**Films with (11-20) faces and their calculated band gap, mean nearest-neighbour distance and work function**

The band gap, mean nearest-neighbour distance and work function given here for 8 films with (11-20) faces were obtained by calculation, with r2SCAN+D3(BJ) as the method and the unnamed code as the code.

| crystal | crystal structure | film | band gap (eV) | mean nearest-neighbour distance (Å) | work function (eV) |
|---|---|---|---|---|---|
| Ag(11-20) | P6_3/mmc | 4.3 Å | 0.00 | 2.83 | 4.3 |
| MoSi2(11-20) | P6_222 | 8.4 Å | 0.00 | 2.51 | 4.3 |
| VSi2(11-20) | P6_222 | 9.8 Å | 0.00 | 2.44 | 4.3 |
| Sr2N(11-20) | R-3m | 3.8 Å | 0.00 | 2.35 | 1.8 |
| NbN(11-20) | NiAs type | 7.5 Å | 0.00 | 2.10 | 3.9 |
| Ti6NO2(11-20) | P-31m | 5.1 Å | 0.00 | 2.00 | 3.5 |
| TiV2C2(11-20) | R-3m | 5.9 Å | 0.00 | 1.95 | 3.6 |
| CaRu2O6(11-20) | P-31m | 7.8 Å | 0.00 | 1.90 | 5.1 |

The work function gives little indication of the mean nearest-neighbour distance here, since the two do not follow each other in any clear way. The largest mean nearest-neighbour distance in this set belongs to Ag(11-20) (2.83 Å), and the smallest mean nearest-neighbour distance belongs to CaRu2O6(11-20) (1.90 Å).